The table lists 11 chlorine-doped crystals with their distance to the site's neighbours and change in volume per atom, calculated with PBE+D3(BJ) in VASP.

\begin{tabular}{lrrrr}
\hline
crystal & crystal structure & defect & mean distance to neighbours (Å) & change in volume (\%) \\
\hline
WMoSe4 & P-3m1 & Cl-doped, cell of 36 atoms & 2.49 & -0.516 \\
Sb2Te3 & R-3m & Cl-doped, cell of 35 atoms & 3.17 & -0.371 \\
SbTe & P-3m1 & Cl-doped, cell of 36 atoms & 3.24 & -0.247 \\
Sb2Te2Se & P1 & Cl-doped, cell of 30 atoms & 3.12 & -0.221 \\
ZrSe2 & CdI2 type & Cl-doped, +0.75\% biaxial strain in the (0001) plane, cell of 27 atoms & 2.72 & 0.176 \\
Mo2SeS3 & Pmn2\_1 & Cl-doped, cell of 24 atoms & 2.52 & 0.284 \\
GaIn3Se2S2 & P3m1 & Cl-doped, cell of 32 atoms & 2.62 & 0.524 \\
TiPtSnSe6 & P3m1 & Cl-doped, cell of 36 atoms & 2.76 & 0.634 \\
BiSbTe2Se & R3m & Cl-doped, cell of 30 atoms & 2.98 & 0.730 \\
BiSb3Te4Se2 & P1 & Cl-doped, cell of 30 atoms & 2.97 & 0.777 \\
Bi3Te2Se & P3m1 & Cl-doped, cell of 36 atoms & 2.99 & 1.002 \\
\hline
\end{tabular}

The change in volume per atom ranges from -0.516 % for Cl-doped WMoSe4 to 1.002 % for Cl-doped Bi3Te2Se. No tendency linking the distance to the site's neighbours to the change in volume per atom can be made out from these values.